Table of maximum gap near the Fermi level and distance to the site's neighbours for boron-doped crystals

Listed below are the maximum gap near the Fermi level and distance to the site's neighbours of 9 boron-doped crystals. All values were calculated with PBE using VASP.

| crystal | crystal structure | defect | max. gap near the Fermi level (eV) | mean distance to neighbours (Å) |
|---|---|---|---|---|
| NaYC2O6 | C2 | B-doped, cell of 30 atoms | 4.5 | 1.37 |
| SiGeO4 | I-4 | B-doped, cell of 30 atoms | 4.1 | 1.47 |
| GaAlN2 | Cm | B-doped, cell of 36 atoms | 3.0 | 1.67 |
| Zn2SiO4 | I-42d | B-doped, cell of 28 atoms | 2.5 | 1.49 |
| Mg2GeSnO6 | R3 | B-doped, cell of 40 atoms | 1.9 | 2.02 |
| Mg2SiSnN4 | I-4 | B-doped, cell of 32 atoms | 1.8 | 1.62 |
| Si3C5 | P-43m | B-doped, cell of 32 atoms | 1.4 | 1.73 |
| Si6GeC5 | P31m | B-doped, cell of 36 atoms | 1.1 | 1.96 |
| Si11Ge | P3m1 | B-doped, cell of 48 atoms | 0.3 | 2.11 |

The largest maximum gap near the Fermi level in the table is found for B-doped NaYC2O6 (4.5 eV), the smallest for B-doped Si11Ge (0.3 eV). The distance to the site's neighbours mostly decreases as the maximum gap near the Fermi level increases. An exception is B-doped Mg2GeSnO6: its maximum gap near the Fermi level is larger than that of B-doped Si3C5 (1.9 eV against 1.4 eV), yet its distance to the site's neighbours is larger (2.02 Å against 1.73 Å).